For this numerical experiment the elastic constant C12, elastic constant C13 and formation energy of 11 crystals of space group I4/mcm were calculated with PET-OMat-S, using UPET 0.3.1, and the results are collected in the following table.

```
crystal,C12 (GPa),C13 (GPa),formation energy (eV/atom)
Ta2Ir,228.6,138,-0.427
CuIr2,216.9,200,0.400
Al2Pt,142.3,81,-0.715
Fe5GeB2,131.1,121,-0.238
In2Pt,73.0,65,-0.387
CoGe2,72.3,63,-0.131
Th2Cu,67.0,50,-0.082
In2Ni,61.4,44,-0.120
KPb2Br5,15.8,6,-1.273
TlSe,13.3,11,-0.286
GaTlTe2,13.2,10,-0.381
```

At the upper end of the formation energy values stands CuIr2 with 0.400 eV/atom, and at the lower end stands KPb2Br5 with -1.273 eV/atom. Across this table, the formation energy and the elastic constant C13 show no clear relation to each other.